## Volume per atom and elastic constant C13 across crystals of three elements

The table below lists the volume per atom and elastic constant C13 of 9 crystals of three elements, calculated with PET-OMat-S in UPET. The column for the mean atomic mass requires no calculation, as it is given by the formula of each crystal.

```
crystal           volume per atom (Å³)  C13 (GPa)  mean atomic mass (u)
CdCu2O3 (I-4m2)                 12.677         98                 47.92
IrRuSi4 (P4/mmm)                15.553        149                 67.61
Mn3CrGe4 (R3)                   13.879         66                 63.42
CoAuSn2 (P3m1)                  20.092         73                123.33
Co3TeO6 (R3)                    11.103         92                 40.04
GaAuS2 (R-3m)                   20.962         45                 82.70
Ti2NiSi (I-4m2)                 14.054         92                 45.63
Zn4TeS3 (P3m1)                  22.394         35                 60.66
ScAlCl6 (R-3)                   23.308         20                 35.58
```

The elastic constant C13 ranges from 20 GPa for ScAlCl6 up to 149 GPa for IrRuSi4. We can see a general tendency here: where the volume per atom is larger, the elastic constant C13 is mostly lower. IrRuSi4 is one case that doesn't fit. Its volume per atom of 15.553 Å³ is larger than the 11.103 Å³ of Co3TeO6. Its elastic constant C13 of 149 GPa is higher than the 92 GPa of Co3TeO6.